**The minimum direct gap and formation energy of crystals of three elements from calculation**

Using VASP 6.6.1 and r2SCAN, we determined the minimum direct gap and formation energy of 15 crystals of three elements. The table summarizes these results.

| crystal | structure | minimum direct gap (eV) | formation energy (eV/atom) |
|---|---|---|---|
| Mg5Se2S3 | R3m | 3.41 | −1.574 |
| MgZn4O5 | I4/mmm | 3.20 | −1.854 |
| SiBi12O20 | I23 | 3.18 | −1.500 |
| Ca2TeSe | R-3m | 2.85 | −2.101 |
| Zr2TiO6 | P-3m1 | 2.47 | −3.510 |
| Zn5SeS4 | I-4m2 | 2.44 | −0.950 |
| AgReO4 | I4_1/a | 2.34 | −1.345 |
| NaSrSb | half-Heusler | 2.08 | −0.980 |
| ZrGeC2 | R3m | 1.47 | 0.132 |
| Zr3HfS8 | P1 | 1.34 | −1.749 |
| Mg2Cd3O5 | Imm2 | 0.97 | −1.847 |
| Zn5Te4S | R3m | 0.96 | −0.602 |
| BaZn2P2 | I4/mmm | 0.63 | −0.812 |
| CsInSe | Cmcm | 0.53 | −0.592 |
| Ge4Te3Se | Pm | 0.49 | −0.061 |

The extremes of the formation energy were 0.132 eV/atom for ZrGeC2 and −3.510 eV/atom for Zr2TiO6. The data showed a general tendency for the minimum direct gap to be smaller where the formation energy was higher.

The tendency did not hold for Zn5SeS4 compared with Mg2Cd3O5: with a higher formation energy (−0.950 eV/atom against −1.847 eV/atom), Zn5SeS4 had a larger minimum direct gap, 2.44 eV against 0.97 eV. For the 5 crystals that contain oxygen, the mean formation energy came to −2.011 eV/atom. For the remaining crystals it came to −0.929 eV/atom. The crystals MgZn4O5 and Mg2Cd3O5 had nearly the same formation energy (−1.854 eV/atom and −1.847 eV/atom) but clearly different values of minimum direct gap (3.20 eV and 0.97 eV).